Below you'll find effective electron mass and band gap for 8 crystals that contain gallium. These are calculated values. I used Quantum ESPRESSO 7.5 with PBE+D3(BJ). The structures were relaxed first, with PBE. These calculations used them as they were. The mean atomic mass only depends on the formula. It isn't one of the calculated values.

| crystal | structure | electron mass (mₑ) | mean atomic mass (u) | band gap (eV) |
|---|---|---|---|---|
| GaInP2 | P3m1 | 0.07 | 62 | 0.6 |
| GaIn3O6 | R3 | 0.15 | 51 | 1.2 |
| AlGaCu2S4 | I-4 | 0.17 | 44 | 1.0 |
| AlGaIn2O6 | Pm | 0.22 | 42 | 1.6 |
| GaBP2 | R3m | 0.33 | 36 | 0.5 |
| GaAlP2 | P3m1 | 0.36 | 40 | 1.6 |
| Al2GaN3 | Immm | 0.37 | 28 | 2.5 |
| GaPO4 | P3_121 | 0.52 | 27 | 4.5 |

If you sort by effective electron mass, the mean atomic mass mostly drops as you go. A larger effective electron mass tends to mean a lower mean atomic mass. Compare GaAlP2 with GaBP2. GaAlP2 has a larger effective electron mass (0.36 mₑ against 0.33 mₑ). Its mean atomic mass, though, is higher: 40 u against 36 u. Group the crystals by whether they contain indium. The 3 that do have a mean effective electron mass of 0.15 mₑ. The others come to 0.35 mₑ.